Calculations with MACE-MPA-0 in MACE gave the mean nearest-neighbour distance and surface energy listed here for 17 films with (100) faces.

```
crystal,crystal structure,film,mean nearest-neighbour distance (Å),surface energy (J/m²)
LaScSi(100),I4/mmm,6.5 Å,2.90,1.0
TaNbSb2(100),Imm2,5.5 Å,2.85,1.3
SrAl4(100),I4/mmm,8.8 Å,2.80,0.8
Ta8Pd(100),I4/mmm,4.8 Å,2.75,2.8
Sc2GeTe3Se(100),Imm2,8.7 Å,2.72,0.2
PdSn(100),Pnma,6.2 Å,2.69,0.9
K2CdSiSe4(100),I-4,3.8 Å,2.59,0.3
HfSi(100),Pnma,6.8 Å,2.53,2.3
InAgS2(100),Pna2_1,10.5 Å,2.47,0.3
ZnAs(100),Pbca,8.6 Å,2.46,0.4
ScInO3(100),C2/m,11.5 Å,2.08,0.9
ZrHfO4(100),P2_1,10.1 Å,2.07,1.5
AlIn2Cu3O6(100),C2/m,15.2 Å,1.91,1.2
ZnAlNO(100),Pca2_1,13.7 Å,1.86,1.5
MgGeO3(100),C2/m,6.2 Å,1.84,0.3
SnSiO4(100),P-42_1m,6.7 Å,1.80,0.9
AlB2PN2(100),Imm2,6.7 Å,1.66,0.8
```

LaScSi(100) has the largest mean nearest-neighbour distance, 2.90 Å, while AlB2PN2(100) has the smallest, 1.66 Å. Sorting the crystals by surface energy reveals no clear pattern in the mean nearest-neighbour distance.